The table lists the net spin moments per atom of 6 crystals that contain cobalt, calculated with MS2 in GPAW. Structural relaxation preceded the calculations and was carried out with PBEsol. Mean atomic masses were determined from the formulas and are not computed results.

```
crystal               mean atomic mass (u)  net moment per atom (μB)
Ti2CoCu2Pt2Ru (Pmmm)                    97                     0.087
Cs6ZnCoCl10 (I-42m)                     71                     0.167
CoGe (CsCl type)                        66                     0.445
FeCoP (Pnma)                            49                     0.687
MnCoP (Pnma)                            48                     1.009
CoSi (CsCl type)                        44                     0.465
```

Among the entries, the largest net spin moment per atom belongs to MnCoP, at 1.009 μB, and the smallest to Ti2CoCu2Pt2Ru, at 0.087 μB. The data show a tendency for the net spin moment per atom to be smaller in crystals whose mean atomic mass is higher. Comparing FeCoP with CoSi gives a counterexample. The mean atomic mass of FeCoP (49 u) exceeds that of CoSi (44 u), while the net spin moment per atom of FeCoP (0.687 μB) is larger than that of CoSi (0.465 μB).